### Crystals of two elements: volume per atom, density and minimum direct gap

For 12 crystals of two elements, the volume per atom, density and minimum direct gap were calculated with SCAN+rVV10, using VASP, and the results are collected in the table. The mean atomic mass in the table is not a calculated result but follows directly from the formula.

```
crystal           volume per atom (Å³)  density (g/cm³)  mean atomic mass (u)  minimum direct gap (eV)
SiF3 (Fm-3m)                     14.40            2.453                    21                      4.7
HfSe2 (Pca2_1)                   22.38            8.320                   112                      1.4
ZnO (wurtzite)                   11.74            5.758                    41                      1.1
Ga2S3 (Cc)                       21.46            3.647                    47                      2.3
SiS2 (I-42d)                     21.64            2.358                    31                      3.5
GaSe (R3m)                       24.39            5.062                    74                      1.2
MgTe (P4_2/mnm)                  34.70            3.635                    76                      3.0
In2S3 (I4_1md)                   29.69            3.645                    65                      2.3
PbF3 (Fm-3m)                     22.44            4.887                    66                      2.9
PtO2 (CdI2 type)                 11.31           11.112                    76                      2.4
GaS (Pnnm)                       22.12            3.821                    51                      2.5
CdSe (wurtzite)                  28.41            5.594                    96                      1.0
```

Crystals with a larger minimum direct gap tend to have a lower density. Compare PtO2 with GaSe: although PtO2 has the larger minimum direct gap, 2.4 eV as opposed to 1.2 eV, its density (11.112 g/cm³) is higher than that of GaSe (5.062 g/cm³). For the 3 crystals that contain selenium, the minimum direct gap averages 1.2 eV. The others average 2.7 eV.